Mean nearest-neighbour distance and lattice parameter b of crystals of space group Amm2 that contain arsenic

Calculation setup: MACE-MPA-0+D3(BJ), code MACE. The table gives mean nearest-neighbour distance and lattice parameter b for 9 crystals of space group Amm2 that contain arsenic.

| crystal | mean nearest-neighbour distance (Å) | b (Å) |
|---|---|---|
| MgSiAs2O8 | 1.74 | 6.4636 |
| Al4AsP3 | 2.37 | 7.7703 |
| Ga4AsP3 | 2.37 | 7.7865 |
| GaIn3As2P2 | 2.50 | 8.3410 |
| AlIn3As2P2 | 2.49 | 8.3431 |
| In4AsP3 | 2.57 | 8.4387 |
| GaIn3As3P | 2.55 | 8.4392 |
| AlIn3As4 | 2.55 | 8.4879 |
| GaIn3As4 | 2.56 | 8.5119 |

Crystals with a larger lattice parameter b tend to have a larger mean nearest-neighbour distance as well, though not without exceptions. The tendency breaks for AlIn3As4 and In4AsP3. Although the lattice parameter b of AlIn3As4 (8.4879 Å) is larger than that of In4AsP3 (8.4387 Å), the mean nearest-neighbour distance of AlIn3As4 (2.55 Å) is smaller than that of In4AsP3 (2.57 Å). Of all entries, In4AsP3 has the largest mean nearest-neighbour distance, at 2.57 Å. MgSiAs2O8 has the smallest, at 1.74 Å.